This table holds calculated defect formation energy and outward shift of the neighbours for 18 hafnium vacancies. The method was MACE-MPA-0, and the program MACE.

<table>
<tr><th>crystal</th><th>crystal structure</th><th>defect</th><th>defect formation energy (eV)</th><th>mean outward shift of neighbours (Å)</th></tr>
<tr><td>ZrHf3</td><td>Pmm2</td><td>Hf vacancy (site 3 of 3), cell of 31 atoms</td><td>2.427</td><td>-0.01</td></tr>
<tr><td>Hf</td><td>fcc</td><td>Hf vacancy, cell of 26 atoms</td><td>2.173</td><td>0.04</td></tr>
<tr><td>HfTi2N3</td><td>P-3m1</td><td>Hf vacancy, cell of 23 atoms</td><td>3.050</td><td>0.07</td></tr>
<tr><td>Zr2Hf3N5</td><td>R-3m</td><td>Hf vacancy (site 2 of 2), cell of 29 atoms</td><td>2.368</td><td>0.11</td></tr>
<tr><td>HfRu</td><td>Cmmm</td><td>Hf vacancy, −2% biaxial strain in the (110) plane, cell of 31 atoms</td><td>1.789</td><td>-0.03</td></tr>
<tr><td>HfB2</td><td>P6/mmm</td><td>Hf vacancy, cell of 23 atoms</td><td>4.824</td><td>-0.01</td></tr>
<tr><td>Hf3Ti3C2N4</td><td>Cm</td><td>Hf vacancy (next to 3 C and 3 N), cell of 35 atoms</td><td>4.739</td><td>0.05</td></tr>
<tr><td>Hf2PN</td><td>R-3m</td><td>Hf vacancy, cell of 27 atoms</td><td>2.449</td><td>0.10</td></tr>
<tr><td>HfTi3CN3</td><td>R3m</td><td>Hf vacancy, cell of 31 atoms</td><td>4.927</td><td>0.06</td></tr>
<tr><td>Hf3GeO8</td><td>P-4m2</td><td>Hf vacancy (site 2 of 2), cell of 23 atoms</td><td>16.219</td><td>-0.03</td></tr>
<tr><td>Zr2Hf2TiN5</td><td>C2/m</td><td>Hf vacancy, cell of 29 atoms</td><td>2.748</td><td>0.10</td></tr>
<tr><td>HfNbC2</td><td>P4/mmm</td><td>Hf vacancy, cell of 31 atoms</td><td>7.069</td><td>0.04</td></tr>
<tr><td>HfTa2NbC4</td><td>I4/mmm</td><td>Hf vacancy, cell of 31 atoms</td><td>5.942</td><td>0.02</td></tr>
<tr><td>Hf2CO</td><td>R-3m</td><td>Hf vacancy, cell of 27 atoms</td><td>2.478</td><td>0.11</td></tr>
<tr><td>HfTeS</td><td>–</td><td>Hf vacancy, sheet, cell of 35 atoms</td><td>4.654</td><td>0.32</td></tr>
<tr><td>Hf8N5</td><td>P-4m2</td><td>Hf vacancy (site 2 of 4), cell of 25 atoms</td><td>2.804</td><td>0.01</td></tr>
<tr><td>BaHfAl4</td><td>R3m</td><td>Hf vacancy, +1% biaxial strain in the (111) plane, cell of 23 atoms</td><td>0.195</td><td>0.07</td></tr>
<tr><td>Zr4Hf4C3N5</td><td>Cm</td><td>Hf vacancy (site 4 of 4), cell of 31 atoms</td><td>5.366</td><td>0.12</td></tr>
</table>

The values of the defect formation energy and of the outward shift of the neighbours appear unrelated in this table. Among these crystals the defect formation energy is highest for the Hf vacancy in Hf3GeO8 (16.219 eV) and lowest for the Hf vacancy in BaHfAl4 (0.195 eV).